### Table of Poisson's ratio, volume per atom and estimated Vickers hardness for crystals of space group Cm that contain nitrogen

Calculated with PET-MAD-S 1.6 in UPET 0.3.1, the Poisson's ratio, volume per atom and estimated Vickers hardness of 18 crystals of space group Cm that contain nitrogen are collected in the table below.

| crystal | Poisson's ratio | volume per atom (Å³) | estimated Vickers hardness (GPa) |
|---|---|---|---|
| Al3Ga2InP5N | 0.26 | 19.3 | 7 |
| B8PN7 | 0.13 | 6.5 | 48 |
| AlIn2AsN2 | 0.32 | 16.9 | 7 |
| AlGa5N6 | 0.25 | 11.2 | 17 |
| Al3Ga2InPN5 | 0.27 | 12.9 | 13 |
| Ga5AsP2N2 | 0.24 | 16.6 | 10 |
| Ga5AsPN3 | 0.26 | 14.8 | 10 |
| Ga2In4As3N3 | 0.31 | 19.5 | 6 |
| Al2GaAsN2 | 0.26 | 13.8 | 12 |
| Al3GaIn2N6 | 0.27 | 12.1 | 15 |
| Al6As3P2N | 0.26 | 19.6 | 7 |
| AlGa3PN3 | 0.27 | 13.1 | 13 |
| Al2GaIn3N6 | 0.28 | 12.9 | 13 |
| In6Sb2As2PN | 0.31 | 27.2 | 4 |
| Ga5AsP3N | 0.24 | 18.6 | 8 |
| AlGa2P2N | 0.24 | 16.8 | 10 |
| Ga2InAsN2 | 0.29 | 15.9 | 9 |
| AlGa2In3N6 | 0.29 | 13.2 | 12 |

Of all entries, B8PN7 has the highest estimated Vickers hardness, at 48 GPa, and In6Sb2As2PN the lowest, at 4 GPa. Crystals with a higher estimated Vickers hardness mostly have a smaller volume per atom. One exception is AlGa2P2N: its estimated Vickers hardness is higher than that of Ga2InAsN2 (10 GPa against 9 GPa), yet its volume per atom is larger (16.8 Å³ against 15.9 Å³).